**Calculated density, elastic constant C33, elastic constant C11 and formation energy for crystals of three elements**

The table lists the density, elastic constant C33, elastic constant C11 and formation energy of 15 crystals of three elements, calculated with MACE-MPA-0 in MACE 0.3.16.

| crystal | density (g/cm³) | C33 (GPa) | C11 (GPa) | formation energy (eV/atom) |
|---|---|---|---|---|
| Hf3C2N (I4/mmm) | 13.05 | 588.5 | 565.45 | -1.3484 |
| TaNb3C4 (R-3m) | 9.27 | 547.1 | 583.74 | -0.5724 |
| TiCrC2 (P4/mmm) | 5.60 | 488.1 | 477.31 | -0.4027 |
| Ta2VN3 (P-6) | 12.01 | 437.2 | 329.50 | -0.9171 |
| Ta4NiRu (I422) | 14.94 | 343.4 | 317.01 | -0.1995 |
| TaVMo (P3m1) | 11.44 | 332.8 | 300.91 | -0.0539 |
| Hf3Ta2Al3 (P6_3/mcm) | 10.88 | 241.8 | 212.75 | -0.3212 |
| TiGaCo2 (P4/mmm) | 7.85 | 223.6 | 257.88 | -0.4327 |
| Zr3HfS8 (P4/mmm) | 4.81 | 168.3 | 119.54 | -1.2792 |
| In2Se2S (P-6m2) | 5.14 | 125.9 | 83.42 | -0.3177 |
| Lu2BiP (R-3m) | 9.83 | 109.8 | 107.45 | -1.1433 |
| Sc2TeO2 (I4/mmm) | 5.08 | 104.3 | 193.68 | -2.8585 |
| NbCdSb2 (P3m1) | 6.46 | 85.6 | 35.84 | 0.3029 |
| YAlP2 (P3m1) | 2.91 | 81.9 | 81.16 | -0.7187 |
| AlGa2Bi3 (I-4m2) | 6.71 | 59.2 | 73.01 | 0.0283 |

Hf3C2N tops the table in elastic constant C33 with 588.5 GPa. AlGa2Bi3 sits at the bottom with 59.2 GPa. A higher elastic constant C33 usually goes with a higher elastic constant C11 in this set. Compare In2Se2S and Sc2TeO2. The elastic constant C33 of In2Se2S is higher, 125.9 GPa against 104.3 GPa, yet its elastic constant C11 of 83.42 GPa is lower than the 193.68 GPa of Sc2TeO2. Splitting the table, the 3 crystals that contain carbon give a mean elastic constant C33 of 541.2 GPa, the remaining ones 192.8 GPa.